The table below lists the longitudinal speed of sound, elastic constant C44 and elastic constant C33 of 17 crystals that contain magnesium. All values were calculated with PET-MAD-S 1.6 in UPET 0.3.1.

| crystal | longitudinal speed of sound (km/s) | C44 (GPa) | C33 (GPa) |
|---|---|---|---|
| LiMg2GaS4 (I-42m) | 5.67 | 32 | 67.8 |
| MgGeO3 (R-3) | 8.07 | 89 | 305.2 |
| Mg5HgTe3S3 (P3m1) | 4.09 | 13 | 74.2 |
| Rb2MgF4 (I4/mmm) | 4.46 | 16 | 81.2 |
| Mg2Zn2HgSe5 (I-4m2) | 3.97 | 28 | 71.5 |
| Mg4TeSe2S (P3m1) | 4.63 | 15 | 72.5 |
| Mg3Te2Se (P3m1) | 4.01 | 13 | 68.0 |
| Mg5TeS4 (R3m) | 5.54 | 17 | 89.3 |
| Mg3Pb5SeS7 (R3m) | 4.10 | 44 | 110.4 |
| Mg4TeSe3 (P3m1) | 4.38 | 14 | 69.6 |
| MgCd2HgSe4 (I-42m) | 3.49 | 22 | 60.5 |
| Mg4Bi2O9 (P-3c1) | 6.21 | 74 | 238.9 |
| NaMgSb (P4/nmm) | 4.16 | 24 | 62.3 |
| Na2MgF4 (I4/mmm) | 6.22 | 27 | 116.0 |
| Mg2InAgSe4 (I-42m) | 3.87 | 22 | 57.7 |
| MgAgP (P4/nmm) | 5.05 | 37 | 128.2 |
| MgHgTeSe (R3m) | 3.26 | 14 | 68.4 |

The longitudinal speed of sound spans a range from 3.26 km/s for MgHgTeSe up to 8.07 km/s for MgGeO3, which mark the lowest and highest values in the set. As a rough rule in this set, the higher the longitudinal speed of sound, the higher the elastic constant C33, with some pairs breaking the pattern. There are exceptions, LiMg2GaS4 among them. Its longitudinal speed of sound (5.67 km/s) is higher than that of Mg3Pb5SeS7 (4.10 km/s), while its elastic constant C33 (67.8 GPa) is lower than that of Mg3Pb5SeS7 (110.4 GPa). The longitudinal speed of sound barely separates Mg4Bi2O9 from Na2MgF4, 6.21 km/s against 6.22 km/s, while the elastic constant C33 does: 238.9 GPa for Mg4Bi2O9 and 116.0 GPa for Na2MgF4. Averaged over the 8 crystals that contain selenium, the longitudinal speed of sound is 3.96 km/s, compared with 5.50 km/s for the rest.